For 8 crystals of three elements we compute the mean nearest-neighbour distance and maximum zone-centre phonon frequency without LO shift with GFN1-xTB, using tblite, and collect the results in the table below. The column of mean atomic masses follows from the formulas and owes nothing to the calculations.

```
crystal           mean nearest-neighbour distance (Å)  max. phonon at Γ, no LO shift (cm⁻¹)  mean atomic mass (u)
Ga2InAs3 (I-4m2)                               2.4904                                   236                    80
B4PN3 (Imm2)                                   1.5247                                  1496                    15
In4AsP3 (Pmm2)                                 2.5869                                   341                    78
Si7PbC8 (F-43m)                                1.9498                                   740                    31
Ti8CN7 (Cmmm)                                  2.0766                                   554                    31
Al5As3P2 (Imm2)                                2.3845                                   421                    42
In5As4P (I-4m2)                                2.6183                                   334                    90
Si3GeSn (R3m)                                  2.4499                                   506                    55
```

Among these crystals, B4PN3 has the highest maximum zone-centre phonon frequency without LO shift, 1496 cm⁻¹, and Ga2InAs3 the lowest, 236 cm⁻¹. Crystals with a higher maximum zone-centre phonon frequency without LO shift mostly have a lower mean atomic mass. Compare In5As4P with Ga2InAs3. The maximum zone-centre phonon frequency without LO shift of In5As4P is higher (334 cm⁻¹ against 236 cm⁻¹), while its mean atomic mass is higher (90 u against 80 u). The mean maximum zone-centre phonon frequency without LO shift is 333 cm⁻¹ among the 4 crystals that contain arsenic and 824 cm⁻¹ among the others.